VASP 6.6.1 calculations with rev-vdW-DF2 give the minimum direct gaps listed here for 14 crystals of two elements. The crystal structures were relaxed beforehand with PBE. The mean atomic mass is not a calculated result. It follows from the formula.

```
crystal    structure  minimum direct gap (eV)  mean atomic mass (u)
Ge3N4         P6_3/m                      1.7                 39.13
HfO2          Pca2_1                      4.5                 70.16
Cr2O3           R-3c                      1.5                 30.40
SiC11             Cm                      2.5                 13.35
ZrO2          P2_1/c                      3.7                 41.07
ZnAs            Pbca                      0.6                 70.15
WO3          P-42_1m                      1.2                 57.96
Si2Sn          I-4m2                      0.3                 58.29
HfO2        P4_2/nmc                      4.6                 70.16
SnF2        P4_12_12                      3.9                 52.24
In2O3           R-3c                      1.0                 55.53
Si7Ge          P-43m                      0.4                 33.65
SiC      zinc blende                      4.6                 20.05
SnS             Pnma                      1.1                 75.38
```

The mean atomic mass does not follow the minimum direct gap in any clear way here.